Calculations with AM05, performed in SIESTA, yield the densities of states near the Fermi level of the 15 crystals of space group I4/mmm listed below. The crystal structures had previously been relaxed with PBEsol. The mean atomic mass is determined by the formula alone and requires no calculation.

```
crystal	mean atomic mass (u)	DOS within 0.2 eV of the Fermi level (states/eV per atom)
HfTa2C3	96.07	0.28
WSi2	80.00	0.08
Zr2Ta3N5	79.53	0.35
TaNb2P3	76.61	0.76
NaFe2Sb2	75.64	0.49
Co2Ni	58.85	1.12
La2CuO4	57.91	0.18
La2FeO4	56.81	0.33
LuNi2B2C	54.33	0.49
Zr2Nb3N5	53.12	0.40
HfTi2CN2	52.37	0.36
ZnIn2O4	51.29	0.09
HfAl2CN2	45.41	0.03
Fe4CoO5	36.23	0.71
Al	26.98	0.40
```

The highest density of states near the Fermi level in the table belongs to Co2Ni, with 1.12 states/eV per atom, and the lowest to HfAl2CN2, with 0.03 states/eV per atom. For the crystals in the table, the mean atomic mass does not follow the density of states near the Fermi level in any evident way.